# A table of surface energy and work function for films with (110) faces that contain zinc

Below are 13 films with (110) faces that contain zinc with their surface energy and work function, each calculated with PBEsol using GPAW.

```json
[
  {"crystal": "Zr2ZnPd(110)", "crystal structure": "P4/mmm", "film": "9.5 Å", "surface energy (J/m²)": 1.789, "work function (eV)": 4.3},
  {"crystal": "Ti2ZnPd(110)", "crystal structure": "P4/mmm", "film": "9.0 Å", "surface energy (J/m²)": 1.823, "work function (eV)": 4.6},
  {"crystal": "Hf2ZnRe(110)", "crystal structure": "Heusler", "film": "4.6 Å", "surface energy (J/m²)": 2.064, "work function (eV)": 4.1},
  {"crystal": "LuZnInNi(110)", "crystal structure": "F-43m", "film": "9.1 Å", "surface energy (J/m²)": 1.263, "work function (eV)": 4.1},
  {"crystal": "ZnNi2Cu(110)", "crystal structure": "Heusler", "film": "4.0 Å", "surface energy (J/m²)": 1.889, "work function (eV)": 4.9},
  {"crystal": "ZnNiSb(110)", "crystal structure": "half-Heusler", "film": "8.3 Å", "surface energy (J/m²)": 1.108, "work function (eV)": 4.7},
  {"crystal": "ZnCu3(110)", "crystal structure": "Pmmm", "film": "4.2 Å", "surface energy (J/m²)": 1.378, "work function (eV)": 4.7},
  {"crystal": "ZnCuO2(110)", "crystal structure": "Pmma", "film": "5.9 Å", "surface energy (J/m²)": 0.365, "work function (eV)": 5.0},
  {"crystal": "TiZn(110)", "crystal structure": "CsCl type", "film": "13.1 Å", "surface energy (J/m²)": 2.119, "work function (eV)": 4.6},
  {"crystal": "ZnGaNi2(110)", "crystal structure": "P4/mmm", "film": "6.1 Å", "surface energy (J/m²)": 1.513, "work function (eV)": 4.9},
  {"crystal": "Sc2ZnPt(110)", "crystal structure": "Heusler", "film": "9.3 Å", "surface energy (J/m²)": 1.357, "work function (eV)": 3.7},
  {"crystal": "ZnCuPt2(110)", "crystal structure": "Heusler", "film": "6.4 Å", "surface energy (J/m²)": 1.797, "work function (eV)": 5.2},
  {"crystal": "Ti2ZnAg(110)", "crystal structure": "P4/mmm", "film": "8.0 Å", "surface energy (J/m²)": 1.753, "work function (eV)": 4.0}
]
```

The surface energy and the work function do not show any clear connection across these crystals. The surface energy of Zr2ZnPd(110) (1.789 J/m²) is close to that of ZnCuPt2(110) (1.797 J/m²), yet their work function differs clearly, at 4.3 eV and 5.2 eV.

Taking only the 4 crystals that contain copper, the mean work function is 5.0 eV. The remaining crystals average 4.3 eV. In this table, ZnCuPt2(110) has the largest work function, at 5.2 eV, and Sc2ZnPt(110) the smallest, at 3.7 eV.